### Films that contain boron, calculated mean nearest-neighbour distance and surface energy

The table lists mean nearest-neighbour distance and surface energy for 11 films that contain boron, calculated with SevenNet-0 in SevenNet 0.13.0.

```
crystal           crystal structure    film  mean nearest-neighbour distance (Å)  surface energy (J/m²)
Al2InBSb4(11-20)                R3m  10.5 Å                                 2.54                  0.189
AlGaBSb3(11-20)                P3m1   6.2 Å                                 2.38                  0.218
GaBSb2(11-20)                   R3m   4.0 Å                                 2.31                  0.286
MoB2(11-20)                  P6/mmm   6.0 Å                                 1.93                  1.259
ThB6(311)                     Pm-3m   6.2 Å                                 1.82                  1.489
Ni2B(101)                    I4/mcm   6.4 Å                                 2.01                  1.942
VB2(10-11)                   P6/mmm  15.6 Å                                 1.90                  1.948
UReB4(010)                     Cmmm  13.9 Å                                 1.98                  1.978
MgB2(11-20)                  P6/mmm   7.6 Å                                 1.93                  2.216
BN(110)                 zinc blende   5.1 Å                                 1.49                  2.330
ThB12(001)                    Fm-3m   3.8 Å                                 1.74                  2.603
```

The mean nearest-neighbour distance is largest for Al2InBSb4(11-20), at 2.54 Å, and smallest for BN(110), at 1.49 Å. Crystals with a larger mean nearest-neighbour distance mostly have a lower surface energy. One exception is UReB4(010) compared with ThB6(311): its mean nearest-neighbour distance is larger (1.98 Å against 1.82 Å), but its surface energy is higher (1.978 J/m² against 1.489 J/m²).